### Data brief: formation energy, density and mean nearest-neighbour distance of crystals that contain silver

For 16 crystals that contain silver, the formation energy, density and mean nearest-neighbour distance were calculated with r2SCAN using VASP. The results are tabulated below. No calculation was needed for the mean atomic mass, which followed from the formula.

| crystal | mean atomic mass (u) | formation energy (eV/atom) | density (g/cm³) | mean nearest-neighbour distance (Å) |
|---|---|---|---|---|
| Cu7Ag4AuSn4 (P-43m) | 97 | 0.092 | 10.0 | 2.721 |
| AlInAg2W4O16 (P2) | 56 | −2.113 | 7.7 | 1.888 |
| BaAgAs (P6_3/mmc) | 107 | −0.952 | 6.4 | 2.945 |
| GaCd2AgO4 (Aem2) | 58 | −1.240 | 6.4 | 1.994 |
| InNiAg2Au (R3m) | 117 | 0.104 | 11.4 | 2.734 |
| CsKAgSbCl6 (F-43m) | 61 | −1.459 | 3.4 | 2.869 |
| InCu2Ag (Pm) | 87 | 0.031 | 9.4 | 2.643 |
| Ag2Se (antifluorite) | 98 | −0.089 | 7.5 | 2.768 |
| AgRu5WMo (Amm2) | 112 | 0.147 | 12.9 | 2.678 |
| ZnCuAgSnTe4 (Ama2) | 108 | −0.241 | 5.9 | 2.620 |
| CuAg (CsCl type) | 86 | 0.132 | 9.9 | 2.655 |
| GaAg3O3 (R32) | 63 | −0.534 | 7.0 | 1.959 |
| Al3GaAg4S8 (C2) | 52 | −0.851 | 4.1 | 2.334 |
| Mg2AlAgS4 (Aem2) | 39 | −1.266 | 2.9 | 2.330 |
| CsAg2Br3 (Cmcm) | 98 | −1.082 | 4.7 | 2.868 |
| Ta2Ag3 (I4/mmm) | 137 | 0.339 | 13.2 | 2.840 |

The formation energy was highest for Ta2Ag3, with 0.339 eV/atom, and lowest for AlInAg2W4O16, with −2.113 eV/atom. A higher formation energy tended to go with a higher density. Against this, Al3GaAg4S8 had a higher formation energy than AlInAg2W4O16 (−0.851 eV/atom and −2.113 eV/atom), while its density was lower (4.1 g/cm³ and 7.7 g/cm³). For the 3 entries that contain aluminium, the mean formation energy came to −1.410 eV/atom. For the others it came to −0.366 eV/atom.